Table of volume per atom, formation energy and maximum atomic spin moment for crystals that contain vanadium

This table covers 8 crystals that contain vanadium. Their volume per atom, formation energy and maximum atomic spin moment were calculated with rev-vdW-DF2 using VASP. Being fixed by the formula, the mean atomic mass is listed for reference and was not calculated. Calculations of this kind do not show whether all of these crystals can be made, and some exist only on paper.

```json
[
  {"crystal": "VMnTe4 (P-6m2)", "volume per atom (Å³)": 24.985, "formation energy (eV/atom)": -0.198, "max. spin moment of an atom (μB)": 2.61, "mean atomic mass (u)": 102.71},
  {"crystal": "VTe2 (CdI2 type)", "volume per atom (Å³)": 24.739, "formation energy (eV/atom)": -0.302, "max. spin moment of an atom (μB)": 0.79, "mean atomic mass (u)": 102.05},
  {"crystal": "VMoTe3Se (P-3m1)", "volume per atom (Å³)": 23.936, "formation energy (eV/atom)": -0.359, "max. spin moment of an atom (μB)": 0.79, "mean atomic mass (u)": 101.44},
  {"crystal": "VSn3Se8 (P-3m1)", "volume per atom (Å³)": 24.466, "formation energy (eV/atom)": -0.379, "max. spin moment of an atom (μB)": 1.04, "mean atomic mass (u)": 86.57},
  {"crystal": "VPt2Te3Se3 (P3m1)", "volume per atom (Å³)": 23.083, "formation energy (eV/atom)": -0.383, "max. spin moment of an atom (μB)": 1.69, "mean atomic mass (u)": 117.87},
  {"crystal": "TaVW2S8 (Imm2)", "volume per atom (Å³)": 18.130, "formation energy (eV/atom)": -1.035, "max. spin moment of an atom (μB)": 0.73, "mean atomic mass (u)": 71.34},
  {"crystal": "Zr2TiVS8 (P-3m1)", "volume per atom (Å³)": 20.148, "formation energy (eV/atom)": -1.421, "max. spin moment of an atom (μB)": 1.10, "mean atomic mass (u)": 44.81},
  {"crystal": "ZrHfVS6 (P3m1)", "volume per atom (Å³)": 20.492, "formation energy (eV/atom)": -1.425, "max. spin moment of an atom (μB)": 1.11, "mean atomic mass (u)": 57.00}
]
```

A larger volume per atom goes, on the whole, with a higher formation energy. Compared with TaVW2S8, ZrHfVS6 has a larger volume per atom, 20.492 Å³ against 18.130 Å³. Even so, its formation energy of −1.425 eV/atom is lower than that of TaVW2S8, −1.035 eV/atom. Between ZrHfVS6, at −1.425 eV/atom, and VMnTe4, at −0.198 eV/atom, lie all other formation energies of the table. Among the 3 crystals that contain sulfur, the formation energy averages −1.294 eV/atom. The remaining crystals average −0.324 eV/atom.